# Germanium interstitials: maximum shift of a host atom, density of states near the Fermi level and defect formation energy

Using GPAW 26.7.0 at the PBE level, we obtain the maximum shift of a host atom, density of states near the Fermi level and defect formation energy for 9 germanium interstitials. The table below summarizes them.

```
crystal     crystal structure                             defect  max. shift of a host atom (Å)  DOS within 0.4 eV of the Fermi level (states/eV per atom)  defect formation energy (eV)
Si4Ge2SnC3                 Cm  Ge interstitial, cell of 31 atoms                          2.040                                                      0.190                         1.839
Si4GeC3                 P-43m  Ge interstitial, cell of 33 atoms                          1.765                                                      0.100                         2.965
Ge3C                     P3m1  Ge interstitial, cell of 33 atoms                          1.704                                                      0.204                         2.545
Si2GeC                  P-4m2  Ge interstitial, cell of 33 atoms                          1.145                                                      0.186                         2.266
Si7Ge                      R3  Ge interstitial, cell of 33 atoms                          1.061                                                      0.228                         1.455
GeAs                     I4mm  Ge interstitial, cell of 33 atoms                          0.560                                                      0.303                         2.060
Ge                      Pm-3m  Ge interstitial, cell of 33 atoms                          0.321                                                      0.444                         0.799
BeGeAsP                    Pm  Ge interstitial, cell of 33 atoms                          0.177                                                      0.171                         2.936
SiGe7                      Cm  Ge interstitial, cell of 33 atoms                          0.162                                                      0.204                         2.616
```

For the density of states near the Fermi level, the Ge interstitial in Ge marks the upper end of the table at 0.444 states/eV per atom, and the Ge interstitial in Si4GeC3 marks the lower end at 0.100 states/eV per atom. On the whole, the density of states near the Fermi level falls as the defect formation energy rises, although the trend admits exceptions. Compare the Ge interstitial in SiGe7 with the Ge interstitial in Si2GeC. The defect formation energy of the Ge interstitial in SiGe7 is higher (2.616 eV against 2.266 eV), while its density of states near the Fermi level is higher (0.204 states/eV per atom against 0.186 states/eV per atom). For the 4 crystals that contain carbon, the density of states near the Fermi level averages 0.170 states/eV per atom. The remaining crystals average 0.270 states/eV per atom. Throughout, the defects are neutral, and the pure elements serve as the reference for the atoms that are exchanged.